Calculations with RPBE+D3, run in GPAW, supplied the band gaps of the 12 crystals that contain tellurium collected in the table below. Before these calculations, the crystal structures had been relaxed with a different method, PBE+D3(BJ). One column stands apart: the mean atomic mass is read off the formula, not obtained from the calculations.

| crystal | mean atomic mass (u) | band gap (eV) |
|---|---|---|
| Zn2Si2Te3Se3 (Cm) | 81 | 0.000 |
| InSbTe3 (R3m) | 124 | 0.000 |
| TeSe5 (P2) | 87 | 0.242 |
| SnTe2 (P6_3mc) | 125 | 0.000 |
| Sb2Te3 (R-3m) | 125 | 0.000 |
| TeSe5 (P1) | 87 | 0.300 |
| In2Sb2Te5Se (Cm) | 119 | 0.000 |
| CuSbTe2 (Pnma) | 110 | 0.208 |
| Ga2In2TeSe3 (P3m1) | 92 | 0.346 |
| CdTe (wurtzite) | 120 | 0.909 |
| Bi3Sb4AsTe6Se6 (Pm) | 121 | 0.268 |
| CdTe (P3m1) | 120 | 0.728 |

No consistent relation between the band gap and the mean atomic mass emerges from these values. Averaged over the 5 crystals that contain antimony, the band gap comes to 0.095 eV. The remaining crystals average 0.361 eV. With RPBE+D3, calculated band gaps tend to come out smaller than those found in measurements.